Overview of mean nearest-neighbour distance and maximum zone-centre phonon frequency without LO shift in crystals that contain molybdenum

Each of the 13 crystals that contain molybdenum in the table was calculated with PBEsol in GPAW, and the columns give the resulting mean nearest-neighbour distance and maximum zone-centre phonon frequency without LO shift.

```
crystal          structure  mean nearest-neighbour distance (Å)  max. phonon at Γ, no LO shift (cm⁻¹)
WMo3                  P2/m                                2.712                                   267
W4Mo                  R-3m                                2.727                                   239
InMo3Te3            P6_3/m                                2.821                                   272
TaMoC2                Imm2                                2.184                                   640
TaNbMo2            Heusler                                2.766                                   249
MoPbO3    cubic perovskite                                2.150                                   570
PtMoSi        half-Heusler                                2.540                                   260
TaRuWMo              F-43m                                2.717                                   234
W2MoSi6               C222                                2.558                                   422
TiMoC                 P3m1                                2.102                                   674
ZnMoO3                 R-3                                1.981                                   682
TaW2Mo                Pmmm                                2.743                                   255
TiMoN2               P-3m1                                2.129                                   624
```

As a tendency, mean nearest-neighbour distance and maximum zone-centre phonon frequency without LO shift move in opposite directions across these crystals. The tendency does not hold for InMo3Te3 and TaRuWMo. With 2.821 Å against 2.717 Å, InMo3Te3 leads in mean nearest-neighbour distance, while its maximum zone-centre phonon frequency without LO shift of 272 cm⁻¹ is higher than the 234 cm⁻¹ of TaRuWMo. The maximum zone-centre phonon frequency without LO shift ranges from 234 cm⁻¹ for TaRuWMo to 682 cm⁻¹ for ZnMoO3.